## Density of states near the Fermi level and work function of films with (0001) faces

For 14 films with (0001) faces, the table gives density of states near the Fermi level and work function. The values come from PBEsol calculations that I run in VASP 6.6.1. For the structures, I rely on relaxations done with PBE before the present calculations.

```
crystal         crystal structure                     film  DOS within 0.2 eV of the Fermi level (states/eV per atom)  work function (eV)
Nb2Mn(0001)                     –  11 Å, Nb at the surface                                                      1.030                3.51
Co3Mo(0001)              P6_3/mmc                    8.2 Å                                                      1.150                5.13
GeSn(0001)                  P-6m2          7.2 Å, H-capped                                                      0.026                4.52
Lu(0001)                      hcp                    5.5 Å                                                      2.770                3.31
HfSn2(0001)                P6_222                    7.7 Å                                                      0.944                4.11
Cu3Sn(0001)              P6_3/mmc                    6.5 Å                                                      0.412                4.61
Li2AuP(0001)             P6_3/mmc                   11.7 Å                                                      0.081                1.96
ZnPd3(0001)              P6_3/mmc                    4.5 Å                                                      1.049                5.05
WMo3(0001)                   R-3m                    3.7 Å                                                      1.473                4.18
In(0001)                        –  14 Å, In at the surface                                                      0.498                3.96
NbInC2(0001)                    –   9 Å, In at the surface                                                      0.184                3.72
Ag(0001)                        –  12 Å, Ag at the surface                                                      0.290                4.63
ScHf3(0001)                     –  10 Å, Hf at the surface                                                      1.323                4.24
ZrNb3Mn2(0001)                  –  11 Å, Zr at the surface                                                      1.037                2.80
```

In this table, the work function does not follow the density of states near the Fermi level in any clear way. Of the crystals in the table, 3 contain niobium. Their mean work function is 3.34 eV, against 4.15 eV for the others. Of all the crystals here, Co3Mo(0001) comes out with the largest work function (5.13 eV), while Li2AuP(0001) has the smallest (1.96 eV). The density of states near the Fermi level hardly separates ZnPd3(0001) (1.049 states/eV per atom) from ZrNb3Mn2(0001) (1.037 states/eV per atom), while the work function does: 5.05 eV for ZnPd3(0001), 2.80 eV for ZrNb3Mn2(0001).